## Calculated transverse speed of sound, minimum optical phonon frequency and Young's modulus for crystals that contain germanium

Listed are 12 crystals that contain germanium with their transverse speed of sound, minimum optical phonon frequency and Young's modulus, as calculated in UPET with PET-OMat-S.

```
crystal,structure,transverse speed of sound (km/s),min. optical phonon at Γ (cm⁻¹),Young's modulus (GPa)
Mn4GeTe5,R-3m,2.0,35.39,62.92
Co4NiRuGe4,P4/mmm,1.8,19.84,79.89
Pt4GeSe5,R-3m,1.6,-51.23,80.52
Si4GeSn3,P2,2.8,49.37,86.07
Co2AuPdGe4,Pm,2.1,65.42,114.67
SiGe3,P-4m2,3.3,88.36,115.56
Mn6GaGe,P4/mmm,2.7,128.56,159.24
Mo6Si2Ge,P-62m,2.7,63.43,177.00
TiNiGe,half-Heusler,3.4,235.08,198.33
VCo6Ge6,P6/mmm,3.4,-97.54,238.19
Zr4Ir7Ge6,Im-3m,2.7,-34.08,240.53
MoSiGe,P4/nmm,4.2,147.19,314.34
```

The highest transverse speed of sound was found for MoSiGe, at 4.2 km/s. The lowest transverse speed of sound was that of Pt4GeSe5, at 1.6 km/s. A tendency showed between transverse speed of sound and Young's modulus: the two mostly rose together. SiGe3 and Zr4Ir7Ge6 did not fit the tendency. SiGe3 had the higher transverse speed of sound, 3.3 km/s against 2.7 km/s, and still the lower Young's modulus, 115.56 GPa against 240.53 GPa. Of the crystals listed, 4 contain silicon. Their mean transverse speed of sound was 3.2 km/s, that of the others 2.5 km/s. In the table of phonon frequencies, a negative entry marked an imaginary frequency, which showed that the structure was not stable in this form.